**Computed distance to the site's neighbours and change in volume per atom for point defects in crystals that contain oxygen**

The table below lists the calculated distance to the site's neighbours and change in volume per atom of 13 point defects in crystals that contain oxygen. All values were obtained with MACE-MPA-0 in MACE.

\begin{tabular}{lrrrr}
\hline
crystal & crystal structure & defect & mean distance to neighbours (Å) & change in volume (\%) \\
\hline
BaTiO3 & R3m & 25\% La & 2.791 & -3.55 \\
MgZn3Cd2O6 & P3m1 & 11.1\% Al & 1.820 & -0.78 \\
V2Zn3O8 & Cmce & Ga-doped, cell of 26 atoms & 2.039 & -0.57 \\
RuWO5 & Amm2 & 10\% N, +0.75\% biaxial strain in the (100) plane & 1.880 & -0.20 \\
Sr3AlO & Pm-3m & N-doped, cell of 40 atoms & 2.568 & 0.63 \\
ZrHfO4 & P2\_1 & 12.5\% N & 2.110 & 0.91 \\
Mg3ZnO4 & C2/m & 12.5\% N & 2.127 & 1.20 \\
BaSrHf2O6 & Cmmm & 16.7\% N & 2.087 & 1.49 \\
Mg5ZnO6 & Amm2 & Au-doped, cell of 48 atoms & 2.303 & 1.77 \\
Ca2SiO4 & I4/mmm & S-doped, cell of 35 atoms & 2.199 & 6.65 \\
TiO2 & Fd-3m & 12.5\% Yb & 2.134 & 7.65 \\
Si3GeO8 & Cmmm & Sb-doped, cell of 24 atoms & 1.995 & 7.75 \\
Ta2O5 & Pmmn & 10\% Ge & 2.699 & 10.65 \\
\hline
\end{tabular}

Of all the entries, BaTiO3 with 25% La reaches the largest distance to the site's neighbours, 2.791 Å, whereas MgZn3Cd2O6 with 11.1% Al shows the smallest, 1.820 Å. No clear connection between the change in volume per atom and the distance to the site's neighbours emerges from these values.